Below are 6 crystals that contain oxygen with their elastic constant C44, net spin moment per atom and elastic constant C11. Each value was calculated in VASP with PBEsol.

| crystal | C44 (GPa) | net moment per atom (μB) | C11 (GPa) |
|---|---|---|---|
| MgNi3O4 (Pm-3m) | 114 | 0.000 | 330 |
| MgNi2O3 (P-3m1) | 103 | 0.667 | 324 |
| Ba2NbVO6 (P4/mmm) | 108 | 0.155 | 308 |
| SrNiO2 (P4/mmm) | 65 | 0.138 | 251 |
| Gd2SeO2 (P-3m1) | 73 | 2.800 | 190 |
| Ba2MnTeO6 (Fm-3m) | 82 | 0.499 | 148 |

The table shows a trend. Where the elastic constant C44 is higher, the elastic constant C11 is mostly higher. One exception is Ba2MnTeO6. It has a higher elastic constant C44 than SrNiO2 (82 GPa against 65 GPa), but its elastic constant C11 is lower (148 GPa against 251 GPa). 3 crystals in the table contain nickel. Their mean elastic constant C11 is 302 GPa, against 215 GPa for the rest. The elastic constant C11 is highest for MgNi3O4 and lowest for Ba2MnTeO6. The values are 330 GPa and 148 GPa.